**Calculated minimum direct gap and volume per atom for crystals that contain carbon**

Below you will find minimum direct gap and volume per atom of 20 crystals that contain carbon. The numbers come from rVV10 calculations run in the unnamed code.

| crystal | minimum direct gap (eV) | volume per atom (Å³) |
|---|---|---|
| H9C14NO (P2_1/c) | 0.4 | 9.26 |
| H4C9SN2 (C2/m) | 0.6 | 10.53 |
| GeSnC2 (P-6m2) | 1.0 | 18.26 |
| Te2C (Pa-3) | 1.2 | 34.76 |
| H2C3S2 (P2_1/c) | 1.2 | 13.57 |
| H5C9SClO (P-1) | 1.2 | 10.95 |
| H10C14SNO (P2_1/c) | 1.3 | 9.84 |
| H10C15O2 (P-1) | 1.7 | 9.27 |
| Se2C (Cmce) | 1.7 | 27.77 |
| H5C5SN3 (P-1) | 1.8 | 10.48 |
| Se2C (Pbcn) | 1.8 | 28.57 |
| H9C11O (P-1) | 2.0 | 9.00 |
| AuC2N3 (Cmcm) | 2.2 | 14.18 |
| H2C8SNF3 (P-1) | 2.2 | 11.68 |
| HC2 (P2_1/c) | 2.4 | 9.46 |
| CS2 (rutile) | 2.7 | 25.81 |
| TeCO (R3m) | 2.7 | 26.23 |
| CS2 (Pa-3) | 3.0 | 25.58 |
| H4CN2O (P2_1/c) | 4.4 | 8.86 |
| H3CCl (P2_1/c) | 5.1 | 12.10 |

Of all the crystals listed, H3CCl has the largest minimum direct gap (5.1 eV) and H9C14NO the smallest (0.4 eV). Knowing the minimum direct gap of a crystal here tells you little about its volume per atom.